The table lists effective hole mass, static permittivity, refractive index and volume per atom for 7 crystals that contain boron, all calculated at the r2SCAN level with the unnamed code.

```
crystal,structure,hole mass (mₑ),static relative permittivity,long-wavelength refractive index,volume per atom (Å³)
AlGa3InBP6,P1,0.3,11.5,3.081,19.405
GaAg2BS4,I-4,0.8,9.4,2.582,18.776
Ga2BP3,Cmc2_1,0.3,11.0,3.120,16.948
BAs,zinc blende,0.2,9.4,3.052,13.685
Ca3LiMgB3N6,R-3m,0.8,15.2,2.040,11.985
LiMg4B3N6,Im-3m,1.1,26.0,2.060,10.384
BSbO4,I4_1/amd,1.8,11.9,2.038,8.984
```

At 19.405 Å³, the volume per atom of AlGa3InBP6 is the largest in the set, while BSbO4 sits at the bottom with 8.984 Å³. Crystals with a larger volume per atom mostly have a higher refractive index as well, though not in every case. Not every pair fits. AlGa3InBP6 has 19.405 Å³ for the volume per atom and Ga2BP3 has 16.948 Å³, but the refractive index of AlGa3InBP6 (3.081) is lower than that of Ga2BP3 (3.120). Splitting the table, the 3 crystals that contain gallium give a mean volume per atom of 18.376 Å³, and the remaining ones 11.259 Å³.